On the density of states near the Fermi level, density and volume per atom of crystals that contain zirconium

Here we turn to 6 crystals that contain zirconium. Their density of states near the Fermi level, density and volume per atom, as listed in the table, come from calculations with r2SCAN+rVV10 performed in VASP 6.6.1.

```
crystal     structure  DOS within 0.2 eV of the Fermi level (states/eV per atom)  density (g/cm³)  volume per atom (Å³)
ZrCu        CsCl type                                                      1.382              7.5                  17.1
Zr5TaC4          P3m1                                                      0.509              7.4                  15.3
ZrSi4Ge2C3       Imm2                                                      0.241              4.4                  14.7
ZrSi        rock salt                                                      0.219              5.1                  19.6
ZrSnSe4          C2/m                                                      0.155              5.5                  26.2
ZrSe          WC type                                                      0.087              7.1                  20.0
```

Where the volume per atom is larger, the density of states near the Fermi level is usually lower. The tendency is not without exceptions. Thus ZrCu has a larger volume per atom than ZrSi4Ge2C3 (17.1 Å³ against 14.7 Å³), yet its density of states near the Fermi level is higher: 1.382 states/eV per atom compared with 0.241 states/eV per atom. No crystal in the table exceeds ZrCu in density of states near the Fermi level (1.382 states/eV per atom), and none falls below ZrSe (0.087 states/eV per atom).